Below are lattice parameter a and elastic constant C13 for 7 crystals of space group I4/mmm that contain sulfur. All values come from PBEsol calculations run in the unnamed plane-wave code.

| crystal | a (Å) | C13 (GPa) |
|---|---|---|
| RbS2 | 4.5721 | 1 |
| Pb3Te2S | 4.4508 | 9 |
| Pb3SeS2 | 4.2243 | 14 |
| BaCu2S2 | 3.8377 | 53 |
| SrCu2S2 | 3.7361 | 54 |
| Cu2PbS2 | 3.6829 | 63 |
| CaCu2S2 | 3.6288 | 55 |

Most crystals with a larger lattice parameter a have a lower elastic constant C13, with some exceptions. The trend does not always hold. Cu2PbS2 has a larger lattice parameter a than CaCu2S2 (3.6829 Å against 3.6288 Å), yet its elastic constant C13 is higher: 63 GPa compared with 55 GPa. Down the group, the elastic constant C13 decreases steadily: CaCu2S2 55 GPa, SrCu2S2 54 GPa, BaCu2S2 53 GPa.